We use UPET to calculate, with PET-OMAD-S, the formation energy and volume per atom of 8 crystals of four elements. The table collects the results. Unlike the other columns, the mean atomic mass is not a calculated result but follows from the formula.

| crystal | formation energy (eV/atom) | mean atomic mass (u) | volume per atom (Å³) |
|---|---|---|---|
| Al2GaBN4 (Pm) | -1.04 | 23.82 | 9.5 |
| AlGaAsN (P1) | -0.33 | 46.41 | 16.3 |
| Ca3Ag3AsP2 (P-6) | -0.81 | 64.52 | 19.6 |
| Zn6TeSe3S2 (C2) | -0.66 | 68.41 | 22.1 |
| ZnBeCdTe3 (Cc) | -0.36 | 94.93 | 27.7 |
| Na2PbPBr (Cmmm) | -0.45 | 72.81 | 28.3 |
| Al3In3Sb5P (Pm) | -0.11 | 88.77 | 29.9 |
| SiGeAs8C4 (P-43m) | 1.75 | 53.44 | 69.9 |

Of all entries, SiGeAs8C4 shows the largest volume per atom (69.9 Å³), while Al2GaBN4 shows the smallest volume per atom (9.5 Å³). The volume per atom and the formation energy mostly go up together in this table. The tendency fails for Zn6TeSe3S2 against AlGaAsN: the volume per atom of Zn6TeSe3S2 is larger (22.1 Å³ versus 16.3 Å³), and still its formation energy is lower (-0.66 eV/atom versus -0.33 eV/atom).